**Calculated change in volume per atom, distance to the site's neighbours, substitution energy and maximum gap near the Fermi level of cadmium-doped crystals**

This data set lists the change in volume per atom, distance to the site's neighbours, substitution energy and maximum gap near the Fermi level of 14 cadmium-doped crystals. All values were calculated with r2SCAN in VASP.

```
crystal      crystal structure                      defect  change in volume (%)  mean distance to neighbours (Å)  substitution energy (eV)  max. gap near the Fermi level (eV)
Na2SO4                    Fddd  Cd-doped, cell of 28 atoms                 3.743                            2.609                      3.98                               3.054
GaIn2P3                   P3m1  Cd-doped, cell of 24 atoms                -0.318                            2.524                      1.14                               0.849
ZnGeAs2                  I-42d  Cd-doped, cell of 32 atoms                 1.560                            2.589                      0.48                               0.486
Li2WSnO6                    R3  Cd-doped, cell of 40 atoms                 3.296                            2.151                      3.64                               3.110
AlSb                      Pa-3  Cd-doped, cell of 32 atoms                 0.471                            2.828                      0.38                               0.230
AlGa2In2Sb5               Imm2  Cd-doped, cell of 30 atoms                 0.987                            2.796                      0.55                               0.361
TlBiSeS                    R3m  Cd-doped, cell of 28 atoms                -1.446                            2.887                      0.94                               0.584
Cu2ZnSnS4                I-42m  Cd-doped, cell of 32 atoms                 1.776                            2.519                      0.47                               0.341
LiGaTe2                  I-42d  Cd-doped, cell of 40 atoms                 0.725                            2.814                      0.94                               2.071
BiVO4                 I4_1/amd  Cd-doped, cell of 36 atoms                -2.274                            2.448                      2.28                               2.583
Al2Ga3InN6                P3m1  Cd-doped, cell of 48 atoms                 1.315                            2.172                      3.74                               1.514
ScN                zinc blende  Cd-doped, cell of 32 atoms                 0.788                            2.274                      5.96                               2.683
Ga2InP3                   P3m1  Cd-doped, cell of 24 atoms                 1.696                            2.529                      1.47                               1.295
Ba2AlSbO6                Fm-3m  Cd-doped, cell of 40 atoms                 4.972                            2.159                      6.78                               2.337
```

On the whole, substitution energy and maximum gap near the Fermi level rise together: where the substitution energy is higher, the maximum gap near the Fermi level tends to be larger as well. One counter-example is Cd-doped Ba2AlSbO6, whose substitution energy of 6.78 eV is higher than the 3.64 eV of Cd-doped Li2WSnO6. Even so, its maximum gap near the Fermi level is smaller, at 2.337 eV compared with 3.110 eV. Likewise, Cd-doped Al2Ga3InN6 has a higher substitution energy than Cd-doped BiVO4 (3.74 eV versus 2.28 eV), whilst its maximum gap near the Fermi level is smaller (1.514 eV versus 2.583 eV). The highest substitution energy in the table belongs to Cd-doped Ba2AlSbO6 (6.78 eV), and the lowest to Cd-doped AlSb (0.38 eV). The defects are treated as neutral. Atoms added or removed are taken from or returned to the pure elements.